Ran 8 crystals that contain magnesium in SIESTA with vdW-DF-C09. The table lists the resulting maximum zone-centre phonon frequency without LO shift and minimum direct gap.

| crystal | max. phonon at Γ, no LO shift (cm⁻¹) | minimum direct gap (eV) |
|---|---|---|
| MgSiN2 (P3m1) | 1029 | 1.40 |
| MgGe2SnO7 (C2) | 900 | 2.20 |
| MgZn2O3 (I-4m2) | 599 | 1.53 |
| MgZn2SeS2 (P3m1) | 366 | 1.75 |
| MgCl2 (Pnnm) | 333 | 4.86 |
| Mg3TeSe2 (I-4m2) | 312 | 2.22 |
| MgCdSe2 (P3m1) | 285 | 1.42 |
| MgCdTe2 (P3m1) | 255 | 1.39 |

The maximum zone-centre phonon frequency without LO shift of MgSiN2 is the highest here, 1029 cm⁻¹. That of MgCdTe2 is the lowest, 255 cm⁻¹. Checked maximum zone-centre phonon frequency without LO shift against minimum direct gap. No clear relation in this set. The 3 crystals that contain selenium average 321 cm⁻¹ in maximum zone-centre phonon frequency without LO shift. The others average 623 cm⁻¹.